### Antimony-doped crystals: distance to the site's neighbours and change in volume per atom

The table below lists the distance to the site's neighbours and change in volume per atom of 9 antimony-doped crystals, all calculated with PET-OMat-S+D3(BJ) in UPET.

| crystal | crystal structure | defect | mean distance to neighbours (Å) | change in volume (%) |
|---|---|---|---|---|
| HfTiPb2O6 | P4mm | Sb-doped, cell of 40 atoms | 2.1616 | -0.07 |
| Ge2SnO6 | C2/c | Sb-doped, cell of 36 atoms | 2.0678 | 0.99 |
| Sr3Ti2O7 | I4/mmm | Sb-doped, cell of 48 atoms | 1.9785 | 1.06 |
| Ga3InSe3S | P3m1 | Sb-doped, cell of 32 atoms | 2.6025 | 1.14 |
| Y2Si2O7 | P2_1/m | Sb-doped, cell of 44 atoms | 1.9898 | 1.42 |
| CrWSe2S2 | P3m1 | Sb-doped, −2% biaxial strain in the (0001) plane, cell of 24 atoms | 2.6461 | 2.04 |
| Si3Ge5Sn2 | C2 | Sb-doped, cell of 30 atoms | 2.6548 | 2.47 |
| Si2Ge3SnN8 | R3m | Sb-doped, cell of 28 atoms | 2.0904 | 3.83 |
| Si5GeN8 | I-4 | Sb-doped, cell of 28 atoms | 2.0562 | 4.21 |

In this table the distance to the site's neighbours and the change in volume per atom show no clear relation to each other.